# Transverse speed of sound, volume per atom and shear modulus of crystals that contain antimony

This table gathers calculated values of transverse speed of sound, volume per atom and shear modulus for 12 crystals that contain antimony. The calculations used PBE and were run in the unnamed code. The mean atomic mass comes from the formula alone and needs no calculation.

| crystal | transverse speed of sound (km/s) | mean atomic mass (u) | volume per atom (Å³) | shear modulus (GPa) |
|---|---|---|---|---|
| In3Sb2As (P3m1) | 1.92 | 110.5 | 34.2 | 19.8 |
| LaZnSbO (P4/nmm) | 1.80 | 85.5 | 21.8 | 21.1 |
| GaIn2Sb2As (P3m1) | 2.09 | 103.0 | 32.1 | 23.2 |
| In2SbP (P-4m2) | 2.15 | 95.6 | 31.2 | 23.6 |
| InAlSb2 (P-4m2) | 2.22 | 96.3 | 33.1 | 23.7 |
| GaIn2Sb2P (P3m1) | 2.17 | 95.6 | 30.9 | 24.2 |
| La4Bi3Sb (Pm-3m) | 1.89 | 163.0 | 36.4 | 26.5 |
| AlInSbP (R3m) | 2.59 | 73.6 | 28.2 | 29.2 |
| Ga3InSb2As2 (Fmm2) | 2.36 | 89.7 | 28.3 | 29.5 |
| Al4SbAs2P (Amm2) | 3.28 | 51.3 | 24.4 | 37.6 |
| Ga4SbAs2P (P-42m) | 2.78 | 72.7 | 24.5 | 38.0 |
| Li2TaSbO6 (R3) | 3.97 | 41.3 | 10.7 | 100.8 |

In this set, the shear modulus spans 19.8 GPa (In3Sb2As) to 100.8 GPa (Li2TaSbO6). As a general tendency, the shear modulus is higher in crystals whose transverse speed of sound is higher. For In2SbP and La4Bi3Sb the pattern is reversed: In2SbP leads in transverse speed of sound (2.15 km/s against 1.89 km/s), yet its shear modulus is lower (23.6 GPa against 26.5 GPa). The 7 crystals that contain indium have a mean shear modulus of 24.7 GPa, compared with 44.8 GPa for the rest.